Values of substitution energy and maximum gap near the Fermi level are given for 6 sulfur-doped crystals. All were calculated with PBE+D3(BJ) in SIESTA 5.4.2.

```
crystal,crystal structure,defect,substitution energy (eV),max. gap near the Fermi level (eV)
Ga4Te3Se,P3m1,"S-doped, cell of 32 atoms",-0.16,0.31
InSe,R3m,"S-doped, cell of 28 atoms",-0.18,0.35
Se,P3_221,"S-doped, cell of 27 atoms",-0.01,0.43
Ga3As2P,Cm,"S-doped, cell of 24 atoms",0.13,0.45
AgCl,R-3m,"S-doped, +2.4% biaxial strain in the (111) plane, cell of 32 atoms",1.38,0.92
LiO,P6_3/mmc,"S-doped, cell of 32 atoms",1.66,1.39
```

The maximum gap near the Fermi level is largest for S-doped LiO (1.39 eV) and smallest for S-doped Ga4Te3Se (0.31 eV). A larger maximum gap near the Fermi level mostly goes with a higher substitution energy in this set. An exception is S-doped InSe: its maximum gap near the Fermi level is larger than that of S-doped Ga4Te3Se (0.35 eV against 0.31 eV), but its substitution energy is lower (−0.18 eV against −0.16 eV). Mean maximum gap near the Fermi level: 0.36 eV for the 3 crystals that contain selenium, 0.92 eV for the rest. All defects are in the neutral charge state, and their energies are given for exchange of atoms with the pure elements.